## The density, mean nearest-neighbour distance and density of states near the Fermi level of crystals that contain nickel from calculation

For 12 crystals that contain nickel I computed the density, mean nearest-neighbour distance and density of states near the Fermi level with r2SCAN+rVV10. The calculations were carried out in the unnamed code, and the table summarizes the results. The mean atomic mass follows from the formula and does not depend on the calculations.

```
crystal     structure  density (g/cm³)  mean nearest-neighbour distance (Å)  DOS within 0.2 eV of the Fermi level (states/eV per atom)  mean atomic mass (u)
CoNi3Si4           R3             6.66                                 2.32                                                      0.233                  43.4
NiSi2        fluorite             4.91                                 2.33                                                      0.271                  38.3
AlNi             R-3m             5.87                                 2.48                                                      0.378                  42.8
FeNiSi4          R-3m             4.95                                 2.29                                                      0.386                  37.8
AlNiCu2       Heusler             7.63                                 2.47                                                      0.392                  53.2
NiSe2          P6_3mc             6.44                                 2.38                                                      0.413                  72.2
ZrNi2Si2       I4/mmm             6.53                                 2.38                                                      0.549                  53.0
In3CoNi2         Cmmm             8.61                                 2.57                                                      0.558                  86.8
Ni4CuSn2Sb     I4/mmm             8.41                                 2.48                                                      0.604                  82.2
Fe2CoNi          Imm2             8.49                                 2.41                                                      0.718                  57.3
V3Ni2          I4/mmm             7.59                                 2.49                                                      0.861                  54.0
LiNi8          I4/mmm             8.43                                 2.43                                                      1.151                  52.9
```

I observe a general tendency for the density to be higher in crystals whose density of states near the Fermi level is higher, with some exceptions. The trend breaks down for FeNiSi4 relative to CoNi3Si4. Its density of states near the Fermi level is higher, at 0.386 states/eV per atom against 0.233 states/eV per atom, but its density is lower, at 4.95 g/cm³ against 6.66 g/cm³.